Calculated mean nearest-neighbour distance, density and band gap for crystals that contain arsenic

We look at 15 crystals that contain arsenic in this table. The mean nearest-neighbour distance, density and band gap were calculated with PBE, using GPAW.

```
crystal,structure,mean nearest-neighbour distance (Å),density (g/cm³),band gap (eV)
WAs2,I4/mmm,2.679,9.76,0.00
NbPbAsO6,P312,1.971,6.15,1.22
In6SbAs5,P3m1,2.685,5.37,0.00
Ga2InSbAs2,I-4m2,2.584,5.25,0.00
Ga2InAs3,I-4m2,2.536,5.15,0.00
In4SbAsP2,P-4m2,2.643,5.08,0.00
Al2In4Sb3As3,Cm,2.640,5.01,0.00
AlGaInAs3,P3m1,2.521,4.72,0.00
ZnSiAs2,I-42d,2.416,4.54,0.88
GaAlAs2,F-43m,2.487,4.30,0.67
Li2As3,C2/m,2.486,3.47,0.56
Al7As6P,Imm2,2.456,3.42,1.45
Al2GaAsP2,Imm2,2.405,3.29,1.50
Mg3As2,Pn-3m,2.691,3.08,0.54
Li6AsP,P-6m2,2.507,1.97,0.65
```

Crystals with a larger band gap tend to have a smaller mean nearest-neighbour distance. Compare Mg3As2 with Ga2InSbAs2. The band gap is 0.54 eV for Mg3As2 and 0.00 eV for Ga2InSbAs2. By the tendency, you would expect the opposite of what we find: the mean nearest-neighbour distance of Mg3As2 is larger, 2.691 Å against 2.584 Å. Among the crystals that contain indium, 6 in all, the mean band gap is 0.00 eV. Among the others it is 0.83 eV.